**Results for crystals of space group P4/mmm that contain chlorine: band gaps**

For 17 crystals of space group P4/mmm that contain chlorine, the band gaps were calculated with PBEsol using FLEUR, and the results are gathered in the following table. Structural relaxation had been performed earlier with PBE, and the resulting crystal structures were used as they were. It should be kept in mind that the mean atomic mass is determined by the formula and is not an outcome of the calculations.

```
crystal     band gap (eV)  mean atomic mass (u)
Li2ClF               6.42                 17.08
Li2BrCl              5.29                 32.31
LiCuCl2              0.36                 35.35
NaCuCl2              0.16                 39.36
Na2BrCl              2.93                 40.33
K2BrCl               3.88                 48.39
CuAgCl2              0.00                 60.58
NaHgCl2              0.00                 73.62
CsSnBrCl2            0.57                 80.48
Cs2BaPbCl6           2.73                 82.30
CuAuCl2              0.15                 82.85
DyBi2ClO4            0.00                 84.99
CsBaBr2Cl            4.06                 93.10
Cs2BrCl              4.25                 95.29
CsPbBrCl2            1.75                 98.18
CsPbBr2Cl            1.71                107.07
Tl2BrCl              1.93                131.03
```

The mean atomic mass offers little guidance as to the band gap here, since the two show no clear connection across the table.